Calculations with rVV10 in the unnamed code give the change in volume per atom and substitution energy of 11 gallium-doped crystals, collected in the table below.

```
crystal     crystal structure                      defect  change in volume (%)  substitution energy (eV)
MoS2                 P6_3/mmc  Ga-doped, cell of 24 atoms                 1.721                     4.491
Nb2PdSe2S4               C2/m  Ga-doped, cell of 45 atoms                 0.598                     0.452
ZrSeS                      Cm  Ga-doped, cell of 36 atoms                -0.060                     3.986
MgGe2Br6                P-3m1  Ga-doped, cell of 36 atoms                -0.340                     0.235
GeSnSeS                    Pm  Ga-doped, cell of 32 atoms                -0.370                     0.295
In3Te4                   R-3m  Ga-doped, cell of 28 atoms                -1.022                     0.226
MnFeH4O4                 P2/m  Ga-doped, cell of 40 atoms                -1.050                     0.326
PdGeS3                   C2/m  Ga-doped, cell of 30 atoms                -1.074                    -0.061
InSe                 P6_3/mmc  Ga-doped, cell of 32 atoms                -1.187                    -0.045
PbO                      Pbcm  Ga-doped, cell of 32 atoms                -1.222                     0.392
HfS2                CdI2 type  Ga-doped, cell of 27 atoms                -1.701                     4.531
```

Ga-doped MoS2 tops the list for change in volume per atom with 1.721 %, while Ga-doped HfS2 comes last with -1.701 %. Set side by side, the changes in volume per atom and substitution energies in the table do not follow each other in any obvious way.

The defects are taken as neutral, with energies for atoms exchanged with the pure elements.